**Crystals of space group Cm, calculated volume per atom, density, band gap and density of states near the Fermi level**

In the table, 12 crystals of space group Cm are given with their volume per atom, density, band gap and density of states near the Fermi level, which were obtained from PBE calculations in VASP.

| crystal | volume per atom (Å³) | density (g/cm³) | band gap (eV) | DOS within 0.2 eV of the Fermi level (states/eV per atom) |
|---|---|---|---|---|
| MnFe2CoB2 | 8.84 | 7.74 | 0.00 | 0.7 |
| Ta2Nb3N5 | 10.94 | 10.79 | 0.00 | 0.1 |
| Ta2NbN3 | 10.94 | 12.57 | 0.00 | 0.0 |
| Co5NiPd | 11.59 | 9.41 | 0.00 | 1.1 |
| NbVWO6 | 11.82 | 6.62 | 0.00 | 0.5 |
| Y3TiO6 | 14.05 | 4.85 | 0.00 | 0.3 |
| TaNb2P2C | 14.65 | 8.32 | 0.00 | 0.6 |
| TaWMo2P4 | 14.91 | 9.47 | 0.00 | 0.5 |
| Al2Ni3Sb2 | 16.25 | 6.91 | 0.00 | 0.4 |
| Si4GeSn3 | 26.26 | 4.28 | 0.00 | 0.0 |
| TiMoSnTe6 | 28.97 | 6.55 | 0.00 | 0.5 |
| Al4Se2SI | 31.30 | 2.82 | 0.00 | 0.2 |

Among the listed crystals, the volume per atom is largest for Al4Se2SI, at 31.30 Å³, and smallest for MnFe2CoB2, at 8.84 Å³. Volume per atom and density tend to run in opposite directions: where the volume per atom is larger, the density is mostly lower. TaWMo2P4 and MnFe2CoB2 go against this. Although the volume per atom of TaWMo2P4 (14.91 Å³) is larger than that of MnFe2CoB2 (8.84 Å³), a higher density is obtained for TaWMo2P4: 9.47 g/cm³ against 7.74 g/cm³. Why TaWMo2P4 is the denser of the two, despite having the larger volume per atom, is explained by its heavier atoms. Its mean atomic mass is 85.1 u, compared with 41.2 u for MnFe2CoB2. Density is mean atomic mass over volume per atom, so the mass difference decides the result. The tendency is also broken by Al2Ni3Sb2 and Y3TiO6. With 16.25 Å³, the volume per atom of Al2Ni3Sb2 is larger than the 14.05 Å³ of Y3TiO6, whereas its density of 6.91 g/cm³ is higher than the 4.85 g/cm³ of Y3TiO6. For Al2Ni3Sb2 and Y3TiO6, the ordering in density is set by the atomic masses. The atoms of Al2Ni3Sb2 are heavier on average (67.7 u against 41.1 u), and this outweighs its larger volume per atom, since density is the ratio of the two. A mean volume per atom of 12.09 Å³ is found for the 4 crystals that contain niobium, compared with 19.02 Å³ for the rest.